**Computed minimum direct gap and volume per atom across crystals of three elements**

The table lists minimum direct gap and volume per atom for 10 crystals of three elements. All values were obtained from PW91 calculations in Quantum ESPRESSO 7.5.

```
crystal         structure  minimum direct gap (eV)  volume per atom (Å³)
Mg2GeO4            spinel                    3.104                 10.37
ZrGeO4               Cmmm                    1.327                 11.45
CaTiO3   cubic perovskite                    2.350                 11.68
PbTiO3               P4mm                    2.920                 13.99
BaSnO3   cubic perovskite                    0.922                 14.57
PbZrO3               P4mm                    2.684                 14.95
Al4GaP5             I-4m2                    1.701                 20.90
Ga2AsP              P-4m2                    0.773                 22.21
GaInP2               P3m1                    0.451                 23.59
MgSiAs2             I-42d                    1.269                 24.07
```

The largest volume per atom in the table belongs to MgSiAs2 (24.07 Å³), the smallest to Mg2GeO4 (10.37 Å³). Crystals with a larger minimum direct gap tend to have a smaller volume per atom. Compared with ZrGeO4, PbZrO3 has a larger minimum direct gap (2.684 eV versus 1.327 eV) and yet a larger volume per atom (14.95 Å³ versus 11.45 Å³). Crystals that contain oxygen (6 in total) have a mean volume per atom of 12.83 Å³, against 22.69 Å³ for the others. Volumes from PW91 are usually slightly larger than measured ones, so densities come out slightly too low.